## Elastic constant C12, Poisson's ratio and maximum zone-centre phonon frequency without LO shift for crystals of two elements

This page gathers elastic constant C12, Poisson's ratio and maximum zone-centre phonon frequency without LO shift for 9 crystals of two elements. None of these numbers are measured. They come from PBE calculations run in VASP 6.6.1.

```
crystal     structure  C12 (GPa)  Poisson's ratio  max. phonon at Γ, no LO shift (cm⁻¹)
In2Cd    antifluorite       28.6           0.4269                                 107.1
ScAs        rock salt       32.8           0.2391                                 232.7
WPb2           P6_222       63.3           0.3519                                 147.7
ZnF2           rutile       82.2           0.3435                                 485.6
PbO2           rutile       93.6           0.3310                                 581.2
TiMo2          I4/mmm       98.2           0.3057                                 256.3
Cu2O            Pn-3m      104.8           0.4644                                 609.2
Ni3Si      Cu3Au type      162.3           0.2879                                 318.8
FeCo3      Cu3Au type      170.4           0.3130                                 290.3
```

The Poisson's ratio ranges from 0.2391 for ScAs up to 0.4644 for Cu2O. We do not see any clear link between elastic constant C12 and Poisson's ratio for these crystals.